### Computed distance to the site's neighbours and change in volume per atom for point defects in crystals that contain hydrogen

Using PET-OMAD-S in UPET, we computed the distance to the site's neighbours and change in volume per atom of 9 point defects in crystals that contain hydrogen. The table summarizes what came out.

| crystal | crystal structure | defect | mean distance to neighbours (Å) | change in volume (%) |
|---|---|---|---|---|
| CsH | rock salt | K-doped, cell of 54 atoms | 2.9572 | -1.269 |
| KH | rock salt | Na-doped, cell of 32 atoms | 2.6484 | -2.089 |
| SrCaH4 | Pmn2_1 | 6.25% O | 2.3585 | -1.856 |
| NaGaH4 | Cmcm | Mg-doped, cell of 36 atoms | 2.1837 | -5.054 |
| MoH | P4_2/mmc | 6.25% F | 2.1296 | 2.697 |
| LiH | rock salt | Mg-doped, cell of 54 atoms | 1.9610 | 1.715 |
| BaAlSiH | P3m1 | Ti-doped, +0.5% biaxial strain in the (0001) plane, cell of 36 atoms | 1.8145 | -0.101 |
| ZnSiH6 | Imma | O-doped, cell of 32 atoms | 1.6132 | -0.695 |
| Na5H7Se4O18 | P-1 | S-doped, cell of 34 atoms | 1.3693 | 5.653 |

The largest change in volume per atom in the table belongs to S-doped Na5H7Se4O18, and the smallest change in volume per atom belongs to Mg-doped NaGaH4. In most rows, a larger change in volume per atom is paired with a smaller distance to the site's neighbours. Treat this as a tendency, not a rule. A counterexample: K-doped CsH (change in volume per atom -1.269 %, distance to the site's neighbours 2.9572 Å) and Mg-doped NaGaH4 (change in volume per atom -5.054 %, distance to the site's neighbours 2.1837 Å). The change in volume per atom of K-doped CsH is larger, yet its distance to the site's neighbours is larger.